### Calculated distance to the site's neighbours and substitution energy of point defects in crystals that contain oxygen

The table below gives the distance to the site's neighbours and substitution energy of 13 point defects in crystals that contain oxygen. All values were obtained from PET-OMat-S calculations carried out in UPET.

| crystal | crystal structure | defect | mean distance to neighbours (Å) | substitution energy (eV) |
|---|---|---|---|---|
| HfO2 | Pca2_1 | Cu-doped, cell of 24 atoms | 2.18 | 11.4 |
| TiO2 | P4_2/mnm | Ga-doped, cell of 24 atoms | 2.01 | 5.4 |
| SiO2 | P6_322 | Sn-doped, cell of 36 atoms | 1.94 | 4.7 |
| Ba3SrNb2O9 | P-3m1 | K-doped, cell of 30 atoms | 3.03 | 3.8 |
| AlGa3O6 | Cm | Sn-doped, cell of 30 atoms | 2.01 | 2.6 |
| KZn2BBr2O3 | R32 | Sb-doped, cell of 63 atoms | 2.07 | 2.3 |
| AlGaO3 | R32 | Ge-doped, cell of 40 atoms | 1.95 | 1.9 |
| Zr3HfO8 | I-42m | Ti-doped, cell of 24 atoms | 1.89 | 1.5 |
| ZrHf2TiO8 | I-4 | Si-doped, cell of 48 atoms | 1.70 | 1.0 |
| YCuO2 | R-3m | Pb-doped, cell of 28 atoms | 2.34 | 0.9 |
| La3SnO3 | C2/m | In-doped, cell of 28 atoms | 3.88 | 0.7 |
| Sr4SnO6 | R-3c | Sb-doped, cell of 44 atoms | 2.05 | 0.6 |
| Hf2GeO6 | C222 | B-doped, cell of 36 atoms | 1.47 | 0.1 |

For the crystals in the table, the substitution energy and the distance to the site's neighbours appear to be unrelated. Separating the table into the 4 crystals that contain hafnium and the others gives mean distances to the site's neighbours of 1.81 Å and 2.36 Å respectively. Only neutral defects are considered, and atoms are taken from or returned to the pure elements.